7 crystals of space group Cmcm listed. Their density and volume per atom were calculated with PBE, run in VASP 6.6.1. The mean atomic mass column comes from the formula, not from the calculations.

| crystal | density (g/cm³) | mean atomic mass (u) | volume per atom (Å³) |
|---|---|---|---|
| Zn | 7.1 | 65 | 15.4 |
| Te | 5.5 | 128 | 38.5 |
| MoS2 | 4.9 | 53 | 18.1 |
| BaY | 4.3 | 113 | 43.3 |
| SiB | 3.1 | 19 | 10.4 |
| Sc3Al2 | 3.0 | 38 | 21.1 |
| KF | 2.5 | 29 | 19.3 |

Density runs from 2.5 g/cm³ for KF up to 7.1 g/cm³ for Zn. Sorting by mean atomic mass roughly sorts by density too. A higher mean atomic mass mostly goes with a higher density.

Not all pairs follow. For Te, mean atomic mass is 128 u and density is 5.5 g/cm³. For Zn, mean atomic mass is 65 u and density is 7.1 g/cm³. So the higher mean atomic mass comes with the lower density here. Density of Te is lower than that of Zn. This is despite its heavier atoms. The reason is the volume per atom: 38.5 Å³ for Te, 15.4 Å³ for Zn. Density is mean atomic mass divided by that volume.